## Table of mean nearest-neighbour distance and band gap for films with (11-20) faces that contain aluminium

We calculated the mean nearest-neighbour distance and band gap of 9 films with (11-20) faces that contain aluminium with PBE. The calculations were run in GPAW. The results are in the table.

| crystal | crystal structure | film | mean nearest-neighbour distance (Å) | band gap (eV) |
|---|---|---|---|---|
| LiAlS2(11-20) | R3m | 3.8 Å | 2.3345 | 3.5 |
| AlGaSbAs(11-20) | P3m1 | 4.2 Å | 2.4853 | 1.6 |
| Al2AsP(11-20) | P3m1 | 15.7 Å | 2.3930 | 1.6 |
| AlInAs2(11-20) | R3m | 8.4 Å | 2.5143 | 1.2 |
| Al2CS(11-20) | R-3m | 6.4 Å | 2.0917 | 0.5 |
| AlInSbP(11-20) | R3m | 6.5 Å | 2.4871 | 0.4 |
| Al(11-20) | hcp | 8.5 Å | 2.7594 | 0.0 |
| Ca3Mg2Al5Si5(11-20) | – | 10 Å, Mg at the surface | 2.6649 | 0.0 |
| Al3CuAg(11-20) | P3m1 | 8.5 Å | 2.5552 | 0.0 |

The largest mean nearest-neighbour distance belongs to Al(11-20), with 2.7594 Å. The smallest mean nearest-neighbour distance belongs to Al2CS(11-20), with 2.0917 Å. The band gap and the mean nearest-neighbour distance tend to move in opposite directions. A crystal with a larger band gap usually has a smaller mean nearest-neighbour distance. The trend does not hold for AlGaSbAs(11-20) and Al2CS(11-20). AlGaSbAs(11-20) has a band gap of 1.6 eV and Al2CS(11-20) one of 0.5 eV. Still, the mean nearest-neighbour distance of AlGaSbAs(11-20) is larger: 2.4853 Å against 2.0917 Å.